Point defects in crystals that contain nitrogen, computed maximum gap near the Fermi level and maximum atomic spin moment

Below are maximum gap near the Fermi level and maximum atomic spin moment of 6 point defects in crystals that contain nitrogen. The values come from HSE06 calculations run in the unnamed plane-wave code. Structures were relaxed beforehand with PBEsol.

<table>
<tr><th>crystal</th><th>crystal structure</th><th>defect</th><th>max. gap near the Fermi level (eV)</th><th>max. spin moment of an atom (μB)</th></tr>
<tr><td>Mg3ZnSi4N8</td><td>P1</td><td>N vacancy (site 2 of 8), cell of 31 atoms</td><td>1.74</td><td>0.075</td></tr>
<tr><td>ScAl2N3</td><td>P6_3mc</td><td>Fe-doped, cell of 36 atoms</td><td>2.90</td><td>3.624</td></tr>
<tr><td>GaN</td><td>wurtzite</td><td>Se-doped, cell of 36 atoms</td><td>1.34</td><td>0.377</td></tr>
<tr><td>MgZnSi2N4</td><td>Pc</td><td>Mg vacancy, cell of 31 atoms</td><td>3.58</td><td>0.467</td></tr>
<tr><td>ScAlN2</td><td>P3m1</td><td>C-doped, cell of 36 atoms</td><td>3.11</td><td>0.446</td></tr>
<tr><td>B6PN5</td><td>P31m</td><td>N interstitial, cell of 37 atoms</td><td>2.30</td><td>0.260</td></tr>
</table>

Fe-doped ScAl2N3 has the largest maximum atomic spin moment, 3.624 μB. The N vacancy in Mg3ZnSi4N8 has the smallest, 0.075 μB. The table shows a tendency for maximum gap near the Fermi level to follow maximum atomic spin moment. Crystals with a larger maximum atomic spin moment mostly have a larger maximum gap near the Fermi level. Compare Fe-doped ScAl2N3 and the Mg vacancy in MgZnSi2N4: maximum atomic spin moment is 3.624 μB and 0.467 μB, maximum gap near the Fermi level is 2.90 eV and 3.58 eV. So Fe-doped ScAl2N3 has the larger maximum atomic spin moment but the smaller maximum gap near the Fermi level.